For 7 crystals of space group Immm that contain rhodium, we worked out the lattice parameter b, volume per atom, density and formation energy. The method was PBEsol, and the program was GPAW. The table shows the values.

```
crystal    b (Å)  volume per atom (Å³)  density (g/cm³)  formation energy (eV/atom)
Al3CoNiRh  5.801                 12.22              6.8                       -0.74
AlCo2Rh    4.059                 12.06              8.5                       -0.28
NiCu2Rh2   3.636                 12.25             10.6                        0.08
NiRh2      3.647                 12.63             11.6                        0.03
PdRh2      3.804                 13.94             12.4                        0.07
Rh2Ru      3.778                 13.51             12.6                        0.01
Rh2Ir      3.805                 13.75             16.0                       -0.01
```

The formation energy and the lattice parameter b tend to move in opposite directions. A crystal with a higher formation energy usually has a smaller lattice parameter b. An exception is PdRh2. Its formation energy is higher than that of NiRh2, at 0.07 eV/atom against 0.03 eV/atom. Its lattice parameter b is larger, though, at 3.804 Å against 3.647 Å. Al3CoNiRh has the largest lattice parameter b in the table, at 5.801 Å. NiCu2Rh2 has the smallest lattice parameter b, at 3.636 Å.